**Calculated maximum zone-centre phonon frequency without LO shift, formation energy and shear modulus of crystals of space group R3m**

For 10 crystals of space group R3m, the maximum zone-centre phonon frequency without LO shift, formation energy and shear modulus were calculated in UPET 0.3.1 with PET-OMat-S, and the table collects the results.

| crystal | max. phonon at Γ, no LO shift (cm⁻¹) | formation energy (eV/atom) | shear modulus (GPa) |
|---|---|---|---|
| AlBBiAs | 579.17 | 0.19 | 42.72 |
| Ga4InBi5 | 170.24 | 0.05 | 16.51 |
| MnHgTe2 | 173.89 | −0.13 | 12.47 |
| MgCd3Hg3Te7 | 245.87 | −0.39 | 13.21 |
| Al2Ga3P4N | 675.20 | −0.42 | 46.35 |
| Al2Ga3As2P3 | 435.27 | −0.45 | 44.27 |
| Zn2SeS | 284.80 | −0.75 | 30.45 |
| GdYPt2Bi2 | 163.80 | −1.00 | 41.14 |
| Ti3V2C2N3 | 672.55 | −1.20 | 154.37 |
| Y3Sc3GaN7 | 596.41 | −1.56 | 92.48 |

As a tendency, crystals with a higher shear modulus also showed a higher maximum zone-centre phonon frequency without LO shift. This did not hold for GdYPt2Bi2 and MgCd3Hg3Te7. GdYPt2Bi2 had a higher shear modulus (41.14 GPa, against 13.21 GPa for MgCd3Hg3Te7), and yet its maximum zone-centre phonon frequency without LO shift was lower: 163.80 cm⁻¹ against 245.87 cm⁻¹.

For the crystals that contain nitrogen, 3 in all, the mean shear modulus came to 97.73 GPa. The others averaged 28.68 GPa. Ti3V2C2N3 had the highest shear modulus, 154.37 GPa, and MnHgTe2 the lowest, 12.47 GPa.